## Calculated density, Grüneisen parameter, volume per atom and maximum zone-centre phonon frequency without LO shift of crystals with the fluorite structure

To get a feel for how such data can be read, we start from a table of 12 crystals with the fluorite structure. Their density, Grüneisen parameter, volume per atom and maximum zone-centre phonon frequency without LO shift were calculated with LDA in Quantum ESPRESSO.

```
crystal,density (g/cm³),Grüneisen parameter at 300 K,volume per atom (Å³),"max. phonon at Γ, no LO shift (cm⁻¹)"
VH2,4.98,1.1,5.9,1408.76
CoSi2,5.21,1.7,12.2,348.54
NbH2,6.95,1.2,7.6,1315.80
SrCl2,3.35,1.7,26.2,191.79
CaCl2,2.66,2.0,23.1,206.11
HgF2,9.72,2.5,13.6,244.37
LaH2,5.45,0.7,14.3,983.22
ScH2,3.04,1.0,8.6,1230.53
CaF2,3.43,1.7,12.6,339.39
SrF2,4.59,1.6,15.1,300.56
CdF2,6.68,2.0,12.5,318.02
CaH2,1.88,1.0,12.4,960.92
```

The maximum zone-centre phonon frequency without LO shift and the Grüneisen parameter generally move in opposite directions here: where the maximum zone-centre phonon frequency without LO shift is higher, the Grüneisen parameter is usually smaller. An exception can be found in VH2 and LaH2. With 1408.76 cm⁻¹, VH2 has a higher maximum zone-centre phonon frequency without LO shift than LaH2 with 983.22 cm⁻¹, yet its Grüneisen parameter (1.1) is larger than the Grüneisen parameter of LaH2 (0.7). If we separate the crystals that contain hydrogen from the others, we find a mean Grüneisen parameter of 1.0 for these 5 and 1.9 for the remaining ones. Of all the crystals listed, HgF2 has the largest Grüneisen parameter (2.5) and LaH2 the smallest (0.7).